This table brings together 12 crystals of three elements and reports their density, mean nearest-neighbour distance and formation energy, which we compute with PBEsol in VASP. The mean atomic mass does not come from the calculations but follows directly from the formula.

| crystal | mean atomic mass (u) | density (g/cm³) | mean nearest-neighbour distance (Å) | formation energy (eV/atom) |
|---|---|---|---|---|
| MgTa2O6 (Amm2) | 53.6 | 5.2 | 1.8739 | -2.73 |
| CaNiO2 (P4/mmm) | 32.7 | 4.9 | 2.0172 | -1.94 |
| Ti2Co12P7 (P-6) | 48.6 | 7.4 | 2.1906 | -0.83 |
| MnCoP2 (Pmn2_1) | 44.0 | 6.6 | 2.2135 | -0.77 |
| ZrNi6Si6 (P6/mmm) | 47.1 | 6.5 | 2.3689 | -0.67 |
| Ti2SiGe3 (C222) | 57.0 | 6.3 | 2.5769 | -0.54 |
| Zn4Te3O (Cm) | 82.5 | 5.6 | 2.2947 | -0.48 |
| Ga3Ni2Ru (P-3m1) | 71.3 | 9.5 | 2.4942 | -0.36 |
| ZnSn3Te4 (Pm-3m) | 116.5 | 6.7 | 3.0743 | -0.22 |
| Re2SbS2 (P2_1/m) | 111.7 | 10.3 | 2.4109 | -0.18 |
| Cu5AuSn6 (C2/m) | 102.2 | 8.9 | 2.6119 | -0.09 |
| NiCu2Sn (Pm) | 76.1 | 9.5 | 2.5783 | -0.09 |

Crystals with a higher formation energy tend to have a larger mean nearest-neighbour distance as well. One exception involves Re2SbS2 and Ti2SiGe3. Although Re2SbS2 has the higher formation energy, with -0.18 eV/atom against -0.54 eV/atom, its mean nearest-neighbour distance of 2.4109 Å is smaller than that of Ti2SiGe3, 2.5769 Å. ZnSn3Te4 has the largest mean nearest-neighbour distance in the table, 3.0743 Å, and MgTa2O6 the smallest, 1.8739 Å.